This page collects the volume per atom and density of states near the Fermi level of 17 crystals of space group R3m, as calculated with PBEsol in VASP.

| crystal | volume per atom (Å³) | DOS within 0.2 eV of the Fermi level (states/eV per atom) |
|---|---|---|
| V2NiMoSi2 | 13.664 | 1.08 |
| FeCo2 | 11.025 | 1.00 |
| VSiC2 | 10.824 | 0.52 |
| Ti2Mo2CN3 | 9.691 | 0.51 |
| Nb4C3 | 12.213 | 0.44 |
| PtPbTeSe | 24.939 | 0.42 |
| ZrWSiC | 14.265 | 0.40 |
| Al2Cu4Pt | 13.160 | 0.33 |
| Zr3HfCN3 | 11.940 | 0.30 |
| ZrNbMoC2 | 12.959 | 0.30 |
| ZnInAuO4 | 12.946 | 0.24 |
| Cu3Ag3Sn2 | 16.268 | 0.23 |
| Al2Ga3Sb2N3 | 16.503 | 0.20 |
| MgSnSb2 | 34.311 | 0.17 |
| Ge2PbC | 20.637 | 0.11 |
| SiGe5Sn4 | 27.105 | 0.11 |
| Si3GeSn | 23.176 | 0.08 |

The density of states near the Fermi level ranges from 0.08 states/eV per atom for Si3GeSn up to 1.08 states/eV per atom for V2NiMoSi2. The density of states near the Fermi level and the volume per atom run roughly against each other in this table, in that a higher density of states near the Fermi level usually comes with a smaller volume per atom. This does not hold for V2NiMoSi2 and Zr3HfCN3. The density of states near the Fermi level of V2NiMoSi2 is higher (1.08 states/eV per atom against 0.30 states/eV per atom), but its volume per atom of 13.664 Å³ is larger than the 11.940 Å³ of Zr3HfCN3. Of the crystals in the table, 3 contain germanium. Their mean density of states near the Fermi level is 0.10 states/eV per atom, while that of the others is 0.44 states/eV per atom.